This table gives the formation energy and band gap of 8 crystals of two elements. The values are results of calculations with N12 in VASP 6.6.1.

```
crystal,structure,formation energy (eV/atom),band gap (eV)
Nb2Mo3,I4/mmm,-0.1273,0.0
Ta2Mo3,I4/mmm,-0.1855,0.0
GaAs,Pa-3,-0.1932,0.0
CaS2,Immm,-1.1545,0.3
GaAs,zinc blende,-0.3393,0.5
Na2O,rutile,-1.0722,1.1
ZrO2,rutile,-3.3791,3.7
ZrO2,I4_1/amd,-3.4166,4.1
```

The band gap and the formation energy tend to move in opposite directions. Where the band gap is larger, the formation energy is mostly lower. GaAs (zinc blende) is an exception. Its band gap is larger than that of CaS2 (0.5 eV against 0.3 eV). Yet its formation energy, -0.3393 eV/atom, is higher than that of CaS2, -1.1545 eV/atom.

The formation energy spans a range from -3.4166 eV/atom for ZrO2 (I4_1/amd) to -0.1273 eV/atom for Nb2Mo3. We may divide the table into two groups. The 3 crystals that contain oxygen have a mean formation energy of -2.6226 eV/atom. The others have one of -0.4000 eV/atom.